## Volume per atom and formation energy of crystals of space group R-3c

For 17 crystals of space group R-3c we have calculated the volume per atom and formation energy with SevenNet-l3i5, using SevenNet, and the results are collected in the following table. The mean atomic mass needs no calculation of this kind, since the formula determines it.

```json
[
  {"crystal": "ScInSe3", "volume per atom (Å³)": 26.60, "mean atomic mass (u)": 79.3, "formation energy (eV/atom)": -1.002},
  {"crystal": "YAlSe3", "volume per atom (Å³)": 23.36, "mean atomic mass (u)": 70.6, "formation energy (eV/atom)": -1.156},
  {"crystal": "CuAg2Sn3", "volume per atom (Å³)": 22.41, "mean atomic mass (u)": 105.9, "formation energy (eV/atom)": 0.036},
  {"crystal": "Ba4PtO6", "volume per atom (Å³)": 18.25, "mean atomic mass (u)": 76.4, "formation energy (eV/atom)": -2.105},
  {"crystal": "ZrPb4O6", "volume per atom (Å³)": 17.09, "mean atomic mass (u)": 92.4, "formation energy (eV/atom)": -1.538},
  {"crystal": "Sr4PtO6", "volume per atom (Å³)": 15.33, "mean atomic mass (u)": 58.3, "formation energy (eV/atom)": -2.245},
  {"crystal": "ZnHgF3", "volume per atom (Å³)": 13.87, "mean atomic mass (u)": 64.6, "formation energy (eV/atom)": -1.754},
  {"crystal": "Zn3AgSbO6", "volume per atom (Å³)": 12.96, "mean atomic mass (u)": 47.4, "formation energy (eV/atom)": -1.065},
  {"crystal": "CdCO3", "volume per atom (Å³)": 12.06, "mean atomic mass (u)": 34.5, "formation energy (eV/atom)": -1.369},
  {"crystal": "Sc2O3", "volume per atom (Å³)": 11.96, "mean atomic mass (u)": 27.6, "formation energy (eV/atom)": -3.523},
  {"crystal": "Cu2F3", "volume per atom (Å³)": 11.88, "mean atomic mass (u)": 36.8, "formation energy (eV/atom)": -1.371},
  {"crystal": "LaCuO3", "volume per atom (Å³)": 11.79, "mean atomic mass (u)": 50.1, "formation energy (eV/atom)": -2.010},
  {"crystal": "YTiO3", "volume per atom (Å³)": 11.77, "mean atomic mass (u)": 37.0, "formation energy (eV/atom)": -3.143},
  {"crystal": "LaAlO3", "volume per atom (Å³)": 11.15, "mean atomic mass (u)": 42.8, "formation energy (eV/atom)": -3.315},
  {"crystal": "AlBiO3", "volume per atom (Å³)": 11.02, "mean atomic mass (u)": 56.8, "formation energy (eV/atom)": -2.068},
  {"crystal": "ScAlO3", "volume per atom (Å³)": 9.70, "mean atomic mass (u)": 24.0, "formation energy (eV/atom)": -3.169},
  {"crystal": "TiBO3", "volume per atom (Å³)": 9.57, "mean atomic mass (u)": 21.3, "formation energy (eV/atom)": -2.598}
]
```

The volume per atom tends to follow the mean atomic mass. Crystals whose mean atomic mass is higher mostly show a larger volume per atom, though not in every case. One departure from the rule is found in AlBiO3, whose mean atomic mass of 56.8 u is higher than the 34.5 u of CdCO3, while its volume per atom of 11.02 Å³ is smaller than the 12.06 Å³ of CdCO3. The volume per atom spans a range from 9.57 Å³ for TiBO3 up to 26.60 Å³ for ScInSe3. Among the 12 crystals that contain oxygen, the mean volume per atom is 12.72 Å³. The remaining crystals have a mean of 19.62 Å³.